Calculated values of the density of states near the Fermi level and substitution energy are reported here for 9 point defects in crystals that contain carbon. All calculations were carried out in SIESTA at the PBE level.

| crystal | crystal structure | defect | DOS within 0.4 eV of the Fermi level (states/eV per atom) | substitution energy (eV) |
|---|---|---|---|---|
| W2C | P-31m | P-doped, cell of 27 atoms | 0.59 | 2.75 |
| TaNb2C3 | P-3m1 | W-doped, cell of 24 atoms | 0.35 | 1.61 |
| Ti3WC4 | R-3m | Hf-doped, cell of 32 atoms | 0.28 | 0.22 |
| YC2 | Immm | Ca-doped, +1% biaxial strain in the (100) plane, cell of 24 atoms | 0.26 | 0.76 |
| ZnSiCS | R3m | P-doped, cell of 28 atoms | 0.22 | -1.65 |
| Zr4C3N | R-3m | S-doped, cell of 32 atoms | 0.19 | 1.66 |
| Hf2Ti2C3N | R-3m | Nb-doped, cell of 32 atoms | 0.18 | 0.35 |
| LiB2C4 | Cmmm | N-doped, cell of 28 atoms | 0.10 | -2.74 |
| Si9C | I-4m2 | P-doped, cell of 50 atoms | 0.10 | -0.03 |

A tendency is seen for the density of states near the Fermi level to rise with the substitution energy: a higher substitution energy mostly goes with a higher density of states near the Fermi level. This tendency is not followed by S-doped Zr4C3N and Hf-doped Ti3WC4. Although S-doped Zr4C3N has the higher substitution energy (1.66 eV, compared with 0.22 eV for Hf-doped Ti3WC4), its density of states near the Fermi level of 0.19 states/eV per atom is lower than the 0.28 states/eV per atom of Hf-doped Ti3WC4.

All defects are neutral. Their energies are given for atoms exchanged with the pure elements.